**Mean nearest-neighbour distance and lattice parameter c for a set of crystals of the WC type**

This table gathers calculated values of mean nearest-neighbour distance and lattice parameter c for 14 crystals of the WC type. The calculations used LDA and were run in the unnamed code.

\begin{tabular}{lrr}
\hline
crystal & mean nearest-neighbour distance (Å) & c (Å) \\
\hline
AlN & 2.055 & 2.547 \\
VC & 2.076 & 2.631 \\
WC & 2.179 & 2.812 \\
NbN & 2.204 & 2.840 \\
TaN & 2.202 & 2.852 \\
WN & 2.170 & 2.861 \\
MoP & 2.426 & 3.157 \\
MoSb & 2.693 & 3.553 \\
AlCu & 2.536 & 3.978 \\
MgZn & 2.788 & 4.371 \\
TiCu & 2.606 & 4.481 \\
TaCu & 2.733 & 4.494 \\
NbCu & 2.701 & 4.562 \\
AuPt & 2.758 & 4.757 \\
\hline
\end{tabular}

The mean nearest-neighbour distance and the lattice parameter c broadly rise together: where the mean nearest-neighbour distance is larger, the lattice parameter c is mostly larger. The trend does not hold for MgZn and NbCu. Although MgZn has the larger mean nearest-neighbour distance (2.788 Å versus 2.701 Å), its lattice parameter c of 4.371 Å is smaller than the 4.562 Å of NbCu. MoSb and NbCu have nearly the same mean nearest-neighbour distance (2.693 Å and 2.701 Å) but clearly different lattice parameters c (3.553 Å and 4.562 Å).